The table below lists the calculated band gaps of 11 crystals that contain aluminium, obtained with PBE in SIESTA. These values were computed on structures relaxed beforehand with r2SCAN. Unlike the other columns, the mean atomic mass comes from the chemical formula, not from the calculations.

```
crystal	mean atomic mass (u)	band gap (eV)
Al2Ir (P4/mmm)	82.1	0.00
LaAl2BiO6 (P-3m1)	49.8	2.26
AlIn3O6 (R-3)	46.7	1.73
Al4As3P (Pmm2)	45.5	1.34
ZrAl3 (I4/mmm)	43.0	0.00
TiAl3 (I4/mmm)	32.2	0.00
Al3InN4 (P-43m)	31.5	2.73
GaAlN2 (P3m1)	31.2	2.72
Al3B3SbN5 (Amm2)	25.4	0.00
ScAlN2 (P3m1)	25.0	2.83
Al3B3PN5 (Amm2)	17.9	0.00
```

For Al3B3SbN5 the mean atomic mass is 25.4 u, for ScAlN2 it is 25.0 u, nearly equal. Their band gap, however, is 0.00 eV and 2.83 eV respectively. For this set, knowing mean atomic mass tells us little about band gap.